**Calculated effective electron mass and minimum direct gap of crystals that contain oxygen**

The following data cover 11 crystals that contain oxygen. Their effective electron mass and minimum direct gap were calculated with rSCAN, using VASP. Before these calculations, the crystal structures were relaxed with r2SCAN. The mean atomic mass is not a calculated result but follows from the formula.

| crystal | structure | electron mass (mₑ) | minimum direct gap (eV) | mean atomic mass (u) |
|---|---|---|---|---|
| InCu7O4 | C2/m | 0.21 | 0.706 | 52.0 |
| LuZrNO2 | Pmma | 0.40 | 1.655 | 62.4 |
| K2TaSbO6 | P4/mmm | 0.25 | 2.035 | 47.7 |
| AlBiO3 | P-3m1 | 0.40 | 2.039 | 56.8 |
| ScTaPb2O6 | Fm-3m | 0.29 | 3.059 | 73.6 |
| ScNb2AlO8 | Cm | 1.15 | 4.039 | 32.1 |
| BaCaHf2O6 | Fm-3m | 0.51 | 4.196 | 63.0 |
| SrCaHf2O6 | P4/mmm | 0.50 | 4.644 | 58.1 |
| HfAl4Si2GeO14 | Cm | 0.52 | 4.677 | 29.1 |
| LaLuO3 | P3m1 | 1.17 | 4.829 | 72.4 |
| Na2SO4 | Fddd | 0.53 | 5.997 | 20.3 |

There is a general tendency for a larger minimum direct gap to be accompanied by a larger effective electron mass. One departure from the tendency involves SrCaHf2O6 and ScNb2AlO8. Although SrCaHf2O6 has the larger minimum direct gap of the two, at 4.644 eV against 4.039 eV, its effective electron mass of 0.50 mₑ is smaller than the 1.15 mₑ of ScNb2AlO8. The values of minimum direct gap span the interval between InCu7O4, with 0.706 eV, and Na2SO4, with 5.997 eV. Taking the 3 crystals that contain hafnium separately gives a mean minimum direct gap of 4.506 eV, while the remaining crystals average 3.045 eV.

Whether every crystal listed here can actually be made is not established by these calculations. Some are known only on paper.